### Crystals of three elements: calculated maximum zone-centre phonon frequency without LO shift, formation energy and volume per atom

We compute the maximum zone-centre phonon frequency without LO shift, formation energy and volume per atom of 9 crystals of three elements with MACE-MPA-0, using MACE, and collect the results in the table below. The mean atomic mass does not come from the calculations but follows directly from the formula.

```
crystal           mean atomic mass (u)  max. phonon at Γ, no LO shift (cm⁻¹)  formation energy (eV/atom)  volume per atom (Å³)
Cd6SeS5 (P-3m1)                  76.14                                250.09                       -0.50                 21.32
AlAuS2 (C2/m)                    72.02                                374.25                       -0.47                 18.23
Zr2TiS6 (P-3m1)                  46.96                                314.50                       -1.21                 17.82
AlCuPt (Imma)                    95.20                                426.90                       -0.43                 13.68
Sn3CO8 (C2)                      41.34                               1123.21                       -1.52                 12.91
ZrTa7C8 (I4/mmm)                 90.87                                652.45                       -0.69                 11.37
Nb2MnB2 (P4/mbm)                 52.47                                665.45                       -0.67                 11.36
Nb2MoN3 (Immm)                   53.96                                562.87                       -0.65                 10.96
MgGeO3 (R-3)                     28.99                                661.64                       -2.29                 10.08
```

The maximum zone-centre phonon frequency without LO shift and the volume per atom run in opposite directions: where the maximum zone-centre phonon frequency without LO shift is higher, the volume per atom is usually smaller. The trend does not hold for Sn3CO8 and Nb2MoN3. Although the maximum zone-centre phonon frequency without LO shift of Sn3CO8 is higher (1123.21 cm⁻¹ against 562.87 cm⁻¹), its volume per atom is larger (12.91 Å³ against 10.96 Å³). We split the table into the 3 crystals that contain sulfur and the others. Their mean maximum zone-centre phonon frequency without LO shift is 312.95 cm⁻¹ and 682.09 cm⁻¹, respectively. Of all entries, Sn3CO8 shows the highest maximum zone-centre phonon frequency without LO shift, at 1123.21 cm⁻¹, while Cd6SeS5 shows the lowest maximum zone-centre phonon frequency without LO shift, at 250.09 cm⁻¹.